For 6 crystals that contain oxygen, the mean nearest-neighbour distance and maximum zone-centre phonon frequency without LO shift were calculated with HSE12s using the unnamed plane-wave code, and the results are collected in the table. Unlike the other columns, the mean atomic mass did not come from the calculations. It followed directly from the formula.

```
crystal    structure  mean nearest-neighbour distance (Å)  mean atomic mass (u)  max. phonon at Γ, no LO shift (cm⁻¹)
GeO2          rutile                               1.8612                    35                                   899
VO2           rutile                               1.8971                    28                                   847
VO2         P4_2/mnm                               1.8969                    28                                   846
AlGaCu2O4       R-3m                               1.8743                    36                                   824
AlGaAu2O4       R-3m                               1.9844                    69                                   773
BaZn3O4         Cmmm                               2.0839                    50                                   637
```

Of the crystals in the table, GeO2 had the highest maximum zone-centre phonon frequency without LO shift, at 899 cm⁻¹, and BaZn3O4 the lowest maximum zone-centre phonon frequency without LO shift, at 637 cm⁻¹. The maximum zone-centre phonon frequency without LO shift and the mean nearest-neighbour distance mostly ran in opposite directions: crystals with a higher maximum zone-centre phonon frequency without LO shift generally showed a smaller mean nearest-neighbour distance. Against this tendency, VO2 (rutile) had a higher maximum zone-centre phonon frequency without LO shift than AlGaCu2O4 (847 cm⁻¹ against 824 cm⁻¹) but a mean nearest-neighbour distance that was larger (1.8971 Å against 1.8743 Å).